Exercise: outward shift of the neighbours and maximum shift of a host atom for a set of iron vacancies

For this exercise we take 14 iron vacancies and tabulate their outward shift of the neighbours and maximum shift of a host atom. Every value was calculated with MEAM, using LAMMPS.

```
crystal   crystal structure                                                                 defect  mean outward shift of neighbours (Å)  max. shift of a host atom (Å)
Fe                      bcc                                           Fe vacancy, cell of 31 atoms                                  −0.1                           0.07
FeCoNi                 P3m1                                           Fe vacancy, cell of 26 atoms                                   0.0                           0.03
Fe3Co2Ni             P4/mmm                   Fe vacancy (next to 8 Co and 6 Fe), cell of 23 atoms                                  −0.1                           0.11
FePd                   R-3m                                           Fe vacancy, cell of 31 atoms                                   0.0                           0.02
Fe7Pt                 Im-3m                   Fe vacancy (next to 6 Fe and 2 Pt), cell of 31 atoms                                  −0.1                           0.07
FeCo                   C2/m                   Fe vacancy (next to 4 Co and 4 Fe), cell of 23 atoms                                  −0.1                           0.08
Fe5Co3                Im-3m                            Fe vacancy (next to 8 Fe), cell of 31 atoms                                  −0.1                           0.08
FeNi                 P4/mmm  Fe vacancy, −4.5% biaxial strain in the (001) plane, cell of 31 atoms                                  −0.1                           0.29
Al3Fe5                Im-3m                            Fe vacancy (next to 8 Fe), cell of 31 atoms                                  −0.1                           0.11
MnFe2Ni5               C222                                           Fe vacancy, cell of 31 atoms                                   0.0                           0.08
FePt                   R-3m                                           Fe vacancy, cell of 31 atoms                                   0.0                           0.01
AlFe              CsCl type                                           Fe vacancy, cell of 31 atoms                                   0.0                           0.04
AlFe3                 Fm-3m                            Fe vacancy (next to 8 Fe), cell of 31 atoms                                  −0.1                           0.09
FePd3            Cu3Au type                                           Fe vacancy, cell of 31 atoms                                   0.0                           0.03
```

No crystal in the table exceeds the maximum shift of a host atom of the Fe vacancy in FeNi, which is 0.29 Å, and none falls below that of the Fe vacancy in FePt, which is 0.01 Å. Crystals with a larger maximum shift of a host atom tend, on the whole, to have a smaller outward shift of the neighbours. Compare the Fe vacancy in MnFe2Ni5 with the Fe vacancy in Fe: the Fe vacancy in MnFe2Ni5 has the larger maximum shift of a host atom, 0.08 Å as against 0.07 Å, and yet its outward shift of the neighbours (0.0 Å) is larger than that of the Fe vacancy in Fe (−0.1 Å). Averaged over the 4 crystals that contain nickel, the maximum shift of a host atom comes to 0.13 Å, compared with 0.06 Å for the rest.